### Calculated mean nearest-neighbour distance, minimum direct gap and median optical transition energy of crystals that contain lead

The table lists the mean nearest-neighbour distance, minimum direct gap and median optical transition energy of 11 crystals that contain lead. All values were calculated with PBEsol in GPAW 26.7.0.

| crystal | mean nearest-neighbour distance (Å) | minimum direct gap (eV) | median optical transition energy (eV) |
|---|---|---|---|
| Ba3PbO4 (Amm2) | 2.51 | 2.3 | 5.9 |
| HfSnPb2O6 (P4/mmm) | 2.21 | 2.4 | 5.9 |
| TaAlPb2O6 (P4/mmm) | 2.08 | 1.4 | 5.9 |
| BaTi2PbO6 (P4mm) | 2.04 | 2.1 | 5.8 |
| ZrSnPb2O6 (P4/mmm) | 2.21 | 2.3 | 5.8 |
| SiPb6O8 (F-43m) | 2.00 | 2.3 | 5.1 |
| PbTiO3 (cubic perovskite) | 2.12 | 1.6 | 5.1 |
| MgPb2SeS2 (I4/mmm) | 2.72 | 1.0 | 3.2 |
| MgPbP2 (I-42d) | 2.55 | 0.4 | 2.7 |
| PbSe (rock salt) | 3.05 | 0.2 | 2.3 |
| Pb3Te2Se (I4/mmm) | 3.10 | 0.3 | 1.9 |

For the 7 crystals that contain oxygen, the median optical transition energy averages 5.6 eV. The remaining crystals average 2.5 eV. Crystals with a larger minimum direct gap tend to have a higher median optical transition energy. An exception is SiPb6O8. Its minimum direct gap of 2.3 eV is larger than the 1.4 eV of TaAlPb2O6. Its median optical transition energy of 5.1 eV is lower than the 5.9 eV of TaAlPb2O6.